Crystals of space group Pmn2_1, mean nearest-neighbour distance, density and formation energy from calculation

For 13 crystals of space group Pmn2_1, the mean nearest-neighbour distance, density and formation energy given below were calculated with PBEsol using GPAW. Mean atomic mass is fixed by the formula and needs no calculation.

| crystal | mean nearest-neighbour distance (Å) | density (g/cm³) | mean atomic mass (u) | formation energy (eV/atom) |
|---|---|---|---|---|
| Ge2SnPb | 2.67 | 6.536 | 117.79 | 0.15 |
| Cu2AgSn | 2.71 | 9.554 | 88.42 | 0.01 |
| Ag2PdSn | 2.83 | 10.674 | 110.22 | -0.22 |
| CoPdB2 | 1.98 | 8.676 | 46.74 | -0.23 |
| Zn3MoN4 | 1.92 | 6.060 | 43.51 | -0.27 |
| NiPdGe | 2.44 | 9.934 | 79.25 | -0.39 |
| NiPdGe2 | 2.41 | 8.852 | 77.59 | -0.41 |
| PtIrGe2 | 2.47 | 14.082 | 133.14 | -0.47 |
| ScVAlAs | 2.56 | 5.040 | 49.45 | -0.49 |
| MgCd2S3 | 2.48 | 4.001 | 57.55 | -0.90 |
| Zr2SiAs | 2.66 | 6.633 | 71.36 | -0.95 |
| NbTeO | 2.28 | 7.465 | 78.83 | -1.32 |
| LaLu2ScS6 | 2.61 | 5.470 | 72.62 | -2.04 |

- MgCd2S3 has the lowest density (4.001 g/cm³), and PtIrGe2 the highest (14.082 g/cm³).
- The density broadly follows the mean atomic mass: crystals whose mean atomic mass is higher mostly have a higher density.
- Ge2SnPb departs from this: its mean atomic mass is higher than that of NiPdGe2 (117.79 u against 77.59 u), yet its density is lower (6.536 g/cm³ against 8.852 g/cm³).
- In Ge2SnPb the volume per atom is 29.9 Å³, against 14.6 Å³ in NiPdGe2. This difference makes Ge2SnPb less dense than NiPdGe2, even though its atoms are heavier.
- Averaged over the 4 crystals that contain germanium, the density is 9.851 g/cm³, compared with 7.064 g/cm³ for the rest.